# Table of minimum direct gap, electron affinity and ionisation energy for a set of films with (010) faces

The table below lists the minimum direct gap, electron affinity and ionisation energy of 9 films with (010) faces, all calculated with rev-vdW-DF2 in VASP. The crystal structures were relaxed beforehand with PBEsol.

| crystal | crystal structure | film | minimum direct gap (eV) | electron affinity (eV) | ionisation energy (eV) |
|---|---|---|---|---|---|
| Ba2LaSbO6(010) | C2/m | 6.1 Å | 1.6 | 3.139 | 4.726 |
| ScInN2(010) | Pmmn | 9.1 Å | 1.8 | 3.026 | 4.381 |
| Ge4Sn2Te3Se3(010) | Cm | 6.3 Å | 0.8 | 4.380 | 4.891 |
| Y2ScGaN4(010) | Cm | 8.1 Å | 0.6 | 3.103 | 3.694 |
| Si2GeN4(010) | P2_1/m | 7.4 Å | 1.0 | 5.007 | 6.047 |
| CdAs(010) | Pbca | 7.8 Å | 0.6 | 4.123 | 4.747 |
| Al4AsP3(010) | Cm | 5.9 Å | 0.4 | 5.296 | 5.669 |
| Ge3TeSeS(010) | Cm | 7.9 Å | 0.9 | 4.257 | 4.995 |
| HfTiO4(010) | P2_12_12 | 5.1 Å | 2.9 | 4.071 | 6.981 |

Among these crystals, HfTiO4(010) has the highest ionisation energy, at 6.981 eV, while Y2ScGaN4(010) has the lowest ionisation energy, at 3.694 eV. As a rule, though not without exceptions, a crystal with a larger electron affinity in this table also has a higher ionisation energy.

Compare Ge4Sn2Te3Se3(010) with HfTiO4(010): the electron affinity is larger for Ge4Sn2Te3Se3(010) (4.380 eV against 4.071 eV), while the ionisation energy is lower (4.891 eV against 6.981 eV). Take CdAs(010) and HfTiO4(010). Their electron affinity is almost the same, 4.123 eV and 4.071 eV, but the ionisation energy comes out clearly different, 4.747 eV and 6.981 eV.